**Table of band gaps for crystals that contain oxygen**

For 10 crystals that contain oxygen I calculated the band gaps with LAK in VASP. The results are in the table that follows. I did not relax the structures in this step. They had been relaxed with r2SCAN beforehand. Unlike the calculated columns, the mean atomic mass needs nothing beyond the formula.

| crystal | band gap (eV) | mean atomic mass (u) |
|---|---|---|
| ZrHf2TiO2 (C2/m) | 0.00 | 88.0 |
| VO2 (Pbcn) | 0.00 | 27.6 |
| Ba2LaNbO6 (P4/mmm) | 0.00 | 60.2 |
| La2NiSnO6 (P4/mmm) | 0.54 | 55.1 |
| MgMn2O4 (I4_1/a) | 0.98 | 28.3 |
| MoPbO4 (I4_1md) | 1.40 | 61.2 |
| CdSeO4 (Pmn2_1) | 2.99 | 42.6 |
| Rb2PbSeSO6 (R-3m) | 3.84 | 53.2 |
| CaZrHfPbO6 (R3m) | 4.31 | 61.3 |
| Sr2TaInO6 (I4/m) | 5.10 | 56.7 |

Within this table, the band gap does not follow the mean atomic mass in either direction. Ba2LaNbO6 and CaZrHfPbO6 differ little in mean atomic mass (60.2 u versus 61.3 u) and clearly in band gap (0.00 eV versus 4.31 eV).